Results for point defects in crystals that contain gallium: change in volume per atom, distance to the site's neighbours and maximum gap near the Fermi level

The table covers 8 point defects in crystals that contain gallium. Its columns give the change in volume per atom, distance to the site's neighbours and maximum gap near the Fermi level. Every value comes from a calculation with PBE+D3 in GPAW 26.7.0.

```
crystal  crystal structure                      defect  change in volume (%)  mean distance to neighbours (Å)  max. gap near the Fermi level (eV)
Ga2AsP                 R3m                    14.3% Te                   2.8                            2.691                                 0.7
GaP            zinc blende  Pb-doped, cell of 32 atoms                   2.8                            2.660                                 0.8
Ga2SeS                 R3m                    12.5% Cd                   0.8                            2.534                                 0.6
GaAlP2                 R3m                      25% Ge                   0.7                            2.422                                 0.5
Ga4AsP3               R-3m  Si-doped, cell of 32 atoms                  -0.4                            2.388                                 0.3
AlGa2N3               P3m1   S-doped, cell of 24 atoms                   5.6                            2.301                                 1.5
GaN               wurtzite   P-doped, cell of 36 atoms                   3.4                            2.244                                 1.3
GaAlN2                R-3m                     12.5% C                   1.8                            2.093                                 1.4
```

In maximum gap near the Fermi level, S-doped AlGa2N3 leads the table with 1.5 eV. Si-doped Ga4AsP3 comes last with 0.3 eV. Crystals with a larger change in volume per atom mostly have a larger maximum gap near the Fermi level as well. Check Ga2AsP with 14.3% Te and GaAlN2 with 12.5% C for yourself. Ga2AsP with 14.3% Te has the larger change in volume per atom (2.8 %, against 1.8 % for GaAlN2 with 12.5% C), yet its maximum gap near the Fermi level (0.7 eV) is smaller than that of GaAlN2 with 12.5% C (1.4 eV). Averaged over the 3 crystals that contain nitrogen, the maximum gap near the Fermi level is 1.4 eV. Averaged over the others, it is 0.6 eV.